Each of the 14 crystals of space group F-43m below appears with its effective electron mass and minimum direct gap, computed with r2SCAN in VASP. Structural relaxation preceded the calculations and was done with PBE.

\begin{tabular}{lrr}
\hline
crystal & electron mass (mₑ) & minimum direct gap (eV) \\
\hline
CsRbTiCl6 & 3.37 & 2.5 \\
MgZnIn4O8 & 0.23 & 2.0 \\
BaCaZrTiO6 & 0.66 & 2.8 \\
BaCaLuAsO6 & 0.39 & 3.7 \\
CsRbSnCl6 & 0.64 & 3.0 \\
HgSO4 & 0.45 & 2.2 \\
HfSiO4 & 0.64 & 5.3 \\
ZrSiO4 & 0.66 & 5.4 \\
TiSiO4 & 4.03 & 4.7 \\
BaCaLaAsO6 & 0.46 & 4.2 \\
MgZnAl4O8 & 0.37 & 5.0 \\
Mg4SiSnO8 & 0.35 & 3.7 \\
CaZrTiPbO6 & 0.72 & 2.9 \\
SnSiO4 & 0.49 & 3.5 \\
\hline
\end{tabular}

Sorting the entries by effective electron mass gives no recognizable pattern in the minimum direct gap. The 5 crystals that contain silicon have a mean minimum direct gap of 4.5 eV, while the others average 3.1 eV.